Results for films with (100) faces: ionisation energy, minimum direct gap and electron affinity

The ionisation energy, minimum direct gap and electron affinity of 6 films with (100) faces were computed in SIESTA at the PBE level and are listed here. All calculations use structures previously relaxed with PBEsol.

| crystal | crystal structure | film | ionisation energy (eV) | minimum direct gap (eV) | electron affinity (eV) |
|---|---|---|---|---|---|
| TiWO5(100) | Pmn2_1 | 5.7 Å | 6.75 | 2.255 | 5.2 |
| GaInO3(100) | C2/m | 19.0 Å | 6.55 | 1.754 | 4.8 |
| TaNbO5(100) | Pmn2_1 | 7.7 Å | 6.33 | 2.828 | 4.0 |
| GaInS2(100) | Pmn2_1 | 3.8 Å | 5.45 | 1.436 | 4.3 |
| Si3Ge2C(100) | Imm2 | 3.6 Å | 4.90 | 1.337 | 4.1 |
| SiGeSn(100) | C2/m | 6.2 Å, H-capped | 4.67 | 0.967 | 3.7 |

Crystals with a larger minimum direct gap mostly have a higher ionisation energy as well. The tendency fails for TaNbO5(100) and TiWO5(100). Although TaNbO5(100) has the larger minimum direct gap, 2.828 eV against 2.255 eV, its ionisation energy of 6.33 eV is lower than the 6.75 eV of TiWO5(100). The minimum direct gap ranges from 0.967 eV for SiGeSn(100) to 2.828 eV for TaNbO5(100). The 3 crystals that contain oxygen have a mean minimum direct gap of 2.279 eV, the others one of 1.247 eV.